Below are the densities of states near the Fermi level of 9 crystals that contain antimony. They were calculated with PBE. The program was CP2K. Before these calculations, the structures were relaxed with another method. That method was PBEsol. The mean atomic mass is fixed by the composition. It was not calculated.

| crystal | mean atomic mass (u) | DOS within 0.2 eV of the Fermi level (states/eV per atom) |
|---|---|---|
| CrFeCu2Sb2 (P4mm) | 80 | 0.80 |
| YSb (rock salt) | 105 | 0.14 |
| Sr2InSbS6 (Pmm2) | 60 | 0.03 |
| HgSiSb2 (P4/mmm) | 118 | 0.41 |
| Li2Cd2SbN (R3m) | 62 | 0.20 |
| VGe2Sb (R3m) | 79 | 0.75 |
| Sc6CdB2Sb (P4/mmm) | 53 | 0.74 |
| GaInSbAs (R3m) | 95 | 0.11 |
| MnNiSb (half-Heusler) | 78 | 0.24 |

No clear link between the mean atomic mass and the density of states near the Fermi level appears in this table. Among these crystals, the density of states near the Fermi level is highest for CrFeCu2Sb2 (0.80 states/eV per atom). It is lowest for Sr2InSbS6 (0.03 states/eV per atom). VGe2Sb and MnNiSb have nearly the same mean atomic mass, 79 u and 78 u. Their density of states near the Fermi level differs clearly, with 0.75 states/eV per atom against 0.24 states/eV per atom.